**Table of density of states near the Fermi level and work function for films with (10-10) faces**

The table lists density of states near the Fermi level and work function for 16 films with (10-10) faces, calculated with LDA in Quantum ESPRESSO. Atomic positions and cell parameters were taken from a preceding PBEsol relaxation.

```
crystal            crystal structure                              film  DOS within 0.2 eV of the Fermi level (states/eV per atom)  work function (eV)
LiC6(10-10)                   P6/mmm                            14.9 Å                                                       0.25               5.728
CuRu4(10-10)                       –           12 Å, Cu at the surface                                                       1.02               5.328
Ru(10-10)                          –           12 Å, Ru at the surface                                                       1.14               5.167
NiTe2(10-10)               CdI2 type                            10.0 Å                                                       0.54               4.978
TiMoN2(10-10)                  P-3m1                             7.4 Å                                                       0.58               4.555
Ge3Sn3H2(10-10)                    –  11 Å, H-capped, H at the surface                                                       0.05               4.510
HfTi2N3(10-10)                 P-3m1                            10.6 Å                                                       0.45               4.307
TaNb3N4(10-10)                     –           10 Å, Ta at the surface                                                       0.47               4.293
Zr2CN(10-10)                    R-3m                             5.6 Å                                                       0.61               3.999
HfN(10-10)                 NiAs type                            10.8 Å                                                       0.38               3.978
NbN(10-10)                         –           10 Å, Nb at the surface                                                       0.54               3.921
Zr2HfCN2(10-10)                P-3m1                            11.2 Å                                                       0.33               3.800
ZrN(10-10)                         –            8 Å, Zr at the surface                                                       0.39               3.622
Y3Mg3Tl2Au(10-10)                  –           13 Å, Au at the surface                                                       0.49               3.291
Cs5Rb2Y7(10-10)                    –            8 Å, Rb at the surface                                                       1.68               2.499
CsY(10-10)                         –            8 Å, Cs at the surface                                                       1.76               2.457
```

Work function ranges from 2.457 eV for CsY(10-10) to 5.728 eV for LiC6(10-10). The values of work function and density of states near the Fermi level in the table are not related in a clear way. Splitting the table into the 3 crystals that contain yttrium and the remainder gives mean work functions of 2.749 eV and 4.476 eV, respectively.